For 6 crystals of space group I-4m2 that contain arsenic we compute the band gap, lattice parameter c and mean nearest-neighbour distance with rSCAN in GPAW 26.7.0. The table gives the values.

```
crystal	band gap (eV)	c (Å)	mean nearest-neighbour distance (Å)
AlB2As3	0.9	15.66	2.1686
AlGa2As2P	1.8	16.82	2.4194
AlGa2SbAs2	0.7	17.41	2.5043
AlIn2As3	0.8	17.87	2.5550
GaIn2As3	0.2	17.93	2.5610
Al2InSbAs2	1.1	17.96	2.5443
```

The largest value of the lattice parameter c belongs to Al2InSbAs2 (17.96 Å) and the smallest to AlB2As3 (15.66 Å). In most cases a larger mean nearest-neighbour distance comes with a larger lattice parameter c. A comparison of AlIn2As3 and Al2InSbAs2 runs against this tendency. AlIn2As3 has the larger mean nearest-neighbour distance of the two (2.5550 Å against 2.5443 Å), while its lattice parameter c (17.87 Å) is smaller than that of Al2InSbAs2 (17.96 Å).

These calculations do not show whether all of these crystals can be made, and some of them exist only on paper.